## Calculated mean nearest-neighbour distance and minimum direct gap of crystals that contain molybdenum

For this report I calculated the mean nearest-neighbour distance and minimum direct gap of 14 crystals that contain molybdenum with rev-vdW-DF2, using VASP 6.6.1, and the results are collected in the table.

| crystal | structure | mean nearest-neighbour distance (Å) | minimum direct gap (eV) |
|---|---|---|---|
| WMoO6 | Pmc2_1 | 1.788 | 2.298 |
| WMoSe4 | C2/m | 2.542 | 1.230 |
| W2MoS6 | Cm | 2.413 | 1.122 |
| Mo2Te3S | Pmc2_1 | 2.571 | 0.855 |
| W2MoSe2S4 | Cm | 2.439 | 1.342 |
| WMo3Se8 | Pmm2 | 2.541 | 1.109 |
| Mo2TeS3 | P3m1 | 2.470 | 0.905 |
| WMo3O8 | P-6m2 | 2.040 | 1.302 |
| MoTeSe | Pm | 2.605 | 0.837 |
| TaReMo2S8 | Pmm2 | 2.412 | 1.397 |
| Mo4Te7S | Pm | 2.651 | 0.738 |
| W3MoS8 | Pmm2 | 2.414 | 1.454 |
| W3MoSe3S5 | P3m1 | 2.459 | 1.181 |
| WMoBr4O4 | Pm | 2.056 | 1.001 |

The mean nearest-neighbour distance and the minimum direct gap mostly move in opposite directions: when the mean nearest-neighbour distance is larger, the minimum direct gap is usually smaller. An example that breaks the pattern is WMoSe4 compared with WMoBr4O4. Its mean nearest-neighbour distance (2.542 Å) is larger than that of WMoBr4O4 (2.056 Å), and still its minimum direct gap (1.230 eV) is larger than the 1.001 eV of WMoBr4O4. The 4 crystals that contain tellurium have a mean minimum direct gap of 0.834 eV, while the others have a mean of 1.344 eV. At the top of the range for minimum direct gap is WMoO6 with 2.298 eV, and at the bottom is Mo4Te7S with 0.738 eV.